All values below are calculated results, not measurements: density, volume per atom, formation energy and density of states near the Fermi level of 8 crystals that contain mercury, obtained with PBE using VASP 6.6.1. Not all of these crystals are necessarily makeable. The calculations don't address that, and some exist only on paper.

```
crystal     structure  density (g/cm³)  volume per atom (Å³)  formation energy (eV/atom)  DOS within 0.2 eV of the Fermi level (states/eV per atom)
Sr3Hg3As2P        P-6             7.18                 26.87                     −0.6448                                                       0.38
CaLiAlHg        F-43m             5.54                 20.59                     −0.2618                                                       0.20
RbHg4As3       P4/mmm             8.37                 27.61                     −0.0135                                                       0.39
NaHg4As3       P4/mmm             8.60                 25.34                      0.0398                                                       0.31
GaHg2           P-62m            10.59                 24.62                      0.0686                                                       0.38
AgHg            P2_13            12.15                 21.08                      0.0865                                                       0.28
ZnGaHgBi2        P2/m             8.64                 28.99                      0.1562                                                       0.44
Hg2B           rutile            11.78                 19.35                      0.8197                                                       0.34
```

There is a positive tendency between volume per atom and density of states near the Fermi level. Where the volume per atom is larger, the density of states near the Fermi level is mostly higher too. AgHg goes against this: its volume per atom is larger than that of Hg2B (21.08 Å³ against 19.35 Å³), yet its density of states near the Fermi level is lower (0.28 states/eV per atom against 0.34 states/eV per atom).